# Elemental crystals and their calculated density and volume per atom

For 11 elemental crystals, the density and volume per atom were calculated with SVWN5, using VASP. The results are given in the table below.

| crystal | density (g/cm³) | volume per atom (Å³) |
|---|---|---|
| C (diamond) | 3.6 | 5.5 |
| Pd (fcc) | 12.5 | 14.1 |
| Re (hcp) | 21.6 | 14.3 |
| C (P6_3/mmc) | 3.6 | 5.5 |
| Au (fcc) | 19.8 | 16.6 |
| Ru (hcp) | 12.8 | 13.1 |
| Al (fcc) | 2.8 | 15.9 |
| Os (hcp) | 23.0 | 13.7 |
| Si (diamond) | 2.4 | 19.8 |
| Ge (diamond) | 5.4 | 22.2 |
| Ag (fcc) | 11.2 | 15.9 |

No clear connection between the density and the volume per atom can be seen among these crystals. Dividing the mean atomic mass, in u, by the volume per atom, in Å³, and multiplying by 1.6605 yields the density in g/cm³.